**Results: minimum direct gap and density of crystals of space group C2/c**

For 6 crystals of space group C2/c, we calculated the minimum direct gap and density with r2SCAN in VASP, and the results are collected below.

| crystal | minimum direct gap (eV) | density (g/cm³) |
|---|---|---|
| K2Sn2Se5 | 1.50 | 4.282 |
| NaMgAlSe3 | 1.92 | 3.530 |
| Li7TaAs4 | 2.06 | 3.949 |
| NaMgAlS3 | 2.88 | 2.250 |
| NaMgAlO3 | 3.40 | 3.009 |
| SrC2S2N2 | 4.29 | 2.519 |

The minimum direct gap is largest for SrC2S2N2 and smallest for K2Sn2Se5, at 4.29 eV and 1.50 eV respectively. There is a general tendency here: where the minimum direct gap is larger, the density is usually lower. Comparing Li7TaAs4 and NaMgAlSe3 shows an exception. The minimum direct gap is larger for Li7TaAs4 (2.06 eV) than for NaMgAlSe3 (1.92 eV). The density, however, is higher for Li7TaAs4 (3.949 g/cm³) than for NaMgAlSe3 (3.530 g/cm³). The minimum direct gap decreases step by step along NaMgAlO3 3.40 eV, NaMgAlS3 2.88 eV, NaMgAlSe3 1.92 eV, in which one element is replaced by the one below it in the same group.